# Crystals of space group Cm that contain arsenic: mean nearest-neighbour distance and lattice parameter b

All the values in the table below come from calculations, not measurements: LAK in VASP was used to work out the mean nearest-neighbour distance and lattice parameter b of 7 crystals of space group Cm that contain arsenic.

```
crystal	mean nearest-neighbour distance (Å)	b (Å)
In4As3P	2.64	4.346
Al5Sb4As	2.63	4.358
Al3Ga2Sb4As	2.63	4.366
Ga4As3P	2.45	4.019
In4SbAs2P	2.68	4.429
Al4As3P	2.43	4.001
In2SbAs	2.75	4.557
```

There is a tendency here: the larger the lattice parameter b, the larger the mean nearest-neighbour distance. It does not hold for every pair. Not every pair follows this. The mean nearest-neighbour distance of Al3Ga2Sb4As (2.63 Å) is smaller than that of In4As3P (2.64 Å), even though Al3Ga2Sb4As has a larger lattice parameter b, 4.366 Å against 4.346 Å. Of the crystals in the table, In2SbAs has the largest mean nearest-neighbour distance, at 2.75 Å, and Al4As3P has the smallest, at 2.43 Å.